**Crystals of space group Pmmm: calculated density of states near the Fermi level, lattice parameter b and density**

Calculations with the unnamed code at the PBE+D3(BJ) level supply the density of states near the Fermi level, lattice parameter b and density of the 7 crystals of space group Pmmm assembled in the table.

| crystal | DOS within 0.2 eV of the Fermi level (states/eV per atom) | b (Å) | density (g/cm³) |
|---|---|---|---|
| Hf2TaNbGe4 | 0.47 | 4.822 | 11.037 |
| Ag2SiPbO4 | 0.20 | 4.551 | 8.443 |
| Cu2SiPbO4 | 0.21 | 4.594 | 7.912 |
| Li2SiPbO4 | 0.08 | 4.214 | 6.167 |
| Na2SiPbO4 | 0.20 | 4.358 | 6.157 |
| TaSbH8 | 0.25 | 4.949 | 5.731 |
| K2SiPbO4 | 0.26 | 4.360 | 5.202 |

The data suggest that the density of states near the Fermi level is generally higher in crystals whose lattice parameter b is larger. One pair that goes against it is Cu2SiPbO4 and K2SiPbO4. Although Cu2SiPbO4 has the larger lattice parameter b, 4.594 Å compared with 4.360 Å, its density of states near the Fermi level of 0.21 states/eV per atom is lower than the 0.26 states/eV per atom of K2SiPbO4. The lattice parameter b climbs at each step through Li2SiPbO4 4.214 Å, Na2SiPbO4 4.358 Å, K2SiPbO4 4.360 Å, a series in which only one element moves down its group. Li2SiPbO4 has the smallest lattice parameter b in the table, 4.214 Å, whereas that of TaSbH8, 4.949 Å, is the largest.